# Computed density and mean nearest-neighbour distance for crystals of space group I-4

For 12 crystals of space group I-4 I calculated density and mean nearest-neighbour distance with SevenNet-0. The runs were done in SevenNet 0.13.0, and the results are in the table. Mean atomic mass comes from the formula alone, not from the calculations. Calculations of this kind don't show whether all of these crystals can be made. Some of them exist only on paper.

| crystal | density (g/cm³) | mean nearest-neighbour distance (Å) | mean atomic mass (u) |
|---|---|---|---|
| Nb3Si | 7.387 | 2.605 | 76.7 |
| AgGe2BiP4 | 5.093 | 2.440 | 73.3 |
| Ba2WTeO8 | 5.570 | 1.997 | 59.5 |
| ZnCdGe2P4 | 4.253 | 2.389 | 55.9 |
| Sr2WTeO8 | 5.504 | 1.970 | 51.2 |
| Sm2NbVO8 | 6.006 | 1.920 | 47.7 |
| InCu2BS4 | 4.485 | 2.112 | 47.6 |
| ZrGeSn2O8 | 6.455 | 1.957 | 44.1 |
| MgZnGaCuS4 | 3.583 | 2.346 | 43.9 |
| Ca2WTeO8 | 5.264 | 1.949 | 43.3 |
| Zr2TiNbO8 | 5.485 | 1.964 | 37.6 |
| TiSiO4 | 1.855 | 1.662 | 23.3 |

Mean nearest-neighbour distance tends to follow mean atomic mass: the entries with a higher mean atomic mass mostly show a larger mean nearest-neighbour distance. Compare Sr2WTeO8 with MgZnGaCuS4: mean atomic mass 51.2 u against 43.9 u, so Sr2WTeO8 has the higher mean atomic mass. Its mean nearest-neighbour distance, 1.970 Å, is still smaller than the 2.346 Å of MgZnGaCuS4.